**Calculated bulk modulus and Young's modulus of crystals of four elements**

The following table holds the bulk modulus and Young's modulus of 7 crystals of four elements. All values come from calculations with PET-MAD-S 1.6 in UPET.

| crystal | bulk modulus (GPa) | Young's modulus (GPa) |
|---|---|---|
| PdW3Si3Ge2 (Fmm2) | 200 | 242.5 |
| Al2In3Sb4As (Cm) | 48 | 61.5 |
| Na2CdSiS4 (I-42m) | 42 | 24.7 |
| SrZnNF (P4/nmm) | 85 | 79.5 |
| TiZnSeC (Pmm2) | 94 | 88.4 |
| CaScSiH (P-6m2) | 58 | 73.6 |
| TiTa2Nb3N6 (Cm) | 263 | 311.2 |

Among the crystals, TiTa2Nb3N6 reaches the highest Young's modulus with 311.2 GPa, while Na2CdSiS4 shows the lowest Young's modulus with 24.7 GPa. We rank the crystals by Young's modulus and by bulk modulus and obtain the same sequence in both cases.